The table lists the maximum gap near the Fermi level and maximum atomic spin moment of 10 point defects in crystals that contain silicon, calculated with r2SCAN in GPAW 26.7.0.

```
crystal   crystal structure                                               defect  max. gap near the Fermi level (eV)  max. spin moment of an atom (μB)
HfSiC2                 P3m1                            N-doped, cell of 32 atoms                               1.019                              0.07
SiN2                   Pa-3                           As-doped, cell of 24 atoms                               2.099                              0.21
SiGeO4               P2_1/c                         Ge vacancy, cell of 35 atoms                               3.249                              0.44
SiSn6O8               F-43m                                             8.33% Bi                               0.369                              0.24
Si                  diamond                           Re-doped, cell of 32 atoms                               0.592                              0.66
Si3Ge3N8                 R3  N vacancy (next to 1 Ge and 2 Si), cell of 27 atoms                               1.127                              0.22
Si3N4                P6_3/m                            C-doped, cell of 28 atoms                               3.194                              0.25
SiC                wurtzite                           Fe-doped, cell of 36 atoms                               0.625                              3.26
Sr2SiCN4               C2/m                           Sb-doped, cell of 32 atoms                               1.086                              0.12
TiSiO4                F-43m                            V-doped, cell of 24 atoms                               2.961                              0.82
```

Knowing the maximum gap near the Fermi level of a crystal here says little about its maximum atomic spin moment. Splitting the table, the 3 crystals that contain carbon give a mean maximum gap near the Fermi level of 0.910 eV and the others a mean of 1.942 eV. The maximum gap near the Fermi level ranges from 0.369 eV for SiSn6O8 with 8.33% Bi to 3.249 eV for the Ge vacancy in SiGeO4.